The mean nearest-neighbour distance, lattice parameter c, Fermi velocity and density of states near the Fermi level of crystals of the NiAs type, as calculated

For 15 crystals of the NiAs type, the mean nearest-neighbour distance, lattice parameter c, Fermi velocity and density of states near the Fermi level were calculated with r2SCAN, using VASP 6.6.1, and are collected in the following table.

```
crystal  mean nearest-neighbour distance (Å)   c (Å)  mean Fermi velocity (×10⁵ m/s)  DOS within 0.2 eV of the Fermi level (states/eV per atom)
TiSn                                    2.81  6.6978                           3.306                                                        0.5
FeP                                     2.27  5.0010                           3.437                                                        0.8
LaI                                     3.35  9.7747                           3.752                                                        0.5
NbPt                                    2.68  5.3539                           3.830                                                        0.9
NiB                                     1.92  3.4588                           4.356                                                        0.5
AlRu                                    2.57  7.8692                           5.036                                                        0.6
AlRh                                    2.56  7.8323                           5.257                                                        0.6
CoP                                     2.28  4.8341                           5.378                                                        0.5
InP                                     2.76  6.5417                           6.371                                                        0.3
IrPb                                    2.78  5.6631                           6.717                                                        0.4
RhSn                                    2.68  5.7362                           8.091                                                        0.4
CuBi                                    2.71  5.1528                           9.094                                                        0.4
PtSi                                    2.52  5.2992                           9.788                                                        0.3
AlCu                                    2.49  4.9659                          10.692                                                        0.4
CuSn                                    2.60  5.0076                          11.762                                                        0.3
```

The mean nearest-neighbour distance and the lattice parameter c broadly rise together: the crystals with a larger mean nearest-neighbour distance mostly have a larger lattice parameter c. This does not hold for IrPb and AlRu. The mean nearest-neighbour distance of IrPb is larger (2.78 Å against 2.57 Å), but its lattice parameter c is smaller, at 5.6631 Å against 7.8692 Å.